Below are 11 aluminium-doped crystals with their distance to the site's neighbours, change in volume per atom and substitution energy. Each value was calculated in VASP 6.6.1 with PBE+D3(BJ).

| crystal | crystal structure | defect | mean distance to neighbours (Å) | change in volume (%) | substitution energy (eV) |
|---|---|---|---|---|---|
| NbMo3S8 | Pmm2 | Al-doped, cell of 24 atoms | 2.4149 | 1.58 | 3.1 |
| GaInSe2 | P-6m2 | Al-doped, cell of 32 atoms | 2.4723 | 0.11 | -0.2 |
| CdCl2 | R-3m | Al-doped, cell of 36 atoms | 2.3568 | 0.07 | 0.5 |
| MoSe2 | P6_3/mmc | Al-doped, +3% biaxial strain in the (0001) plane, cell of 24 atoms | 2.5517 | -0.52 | 2.5 |
| PtSeS | P3m1 | Al-doped, cell of 24 atoms | 2.5223 | -1.44 | -0.9 |
| TiSnTe4 | P3m1 | Al-doped, cell of 24 atoms | 2.7662 | -1.73 | -0.7 |
| SnO | P4/nmm | Al-doped, cell of 32 atoms | 1.8312 | -2.49 | -1.2 |
| Ti2Sn2SeS7 | P3m1 | Al-doped, cell of 36 atoms | 2.4197 | -2.66 | -0.9 |
| Sn3Se2S4 | P-3m1 | Al-doped, cell of 36 atoms | 2.4785 | -3.42 | -0.5 |
| TiPb2S6 | P-3m1 | Al-doped, cell of 36 atoms | 2.4414 | -3.78 | -2.1 |
| SnS2 | CdI2 type | Al-doped, −1.2% biaxial strain in the (0001) plane, cell of 27 atoms | 2.4484 | -3.88 | -0.5 |

- Among these crystals, the substitution energy of Al-doped NbMo3S8 is highest, at 3.1 eV. The substitution energy of Al-doped TiPb2S6 is lowest, at -2.1 eV.
- Crystals with a larger change in volume per atom mostly have a higher substitution energy as well. There are exceptions.
- Al-doped SnO is an exception. Its change in volume per atom is larger than that of Al-doped SnS2 (-2.49 % against -3.88 %). Yet its substitution energy is lower: -1.2 eV against -0.5 eV.
- This also happens for Al-doped PtSeS and Al-doped Sn3Se2S4. Al-doped PtSeS has a larger change in volume per atom than Al-doped Sn3Se2S4 (-1.44 % vs. -3.42 %). Its substitution energy is still lower than that of Al-doped Sn3Se2S4 (-0.9 eV vs. -0.5 eV).
- Of the crystals listed, 3 contain titanium. On average their substitution energy is -1.2 eV. The other crystals average 0.4 eV.

Defect energies refer to neutral defects. Any atom added or removed comes from or goes to its pure element.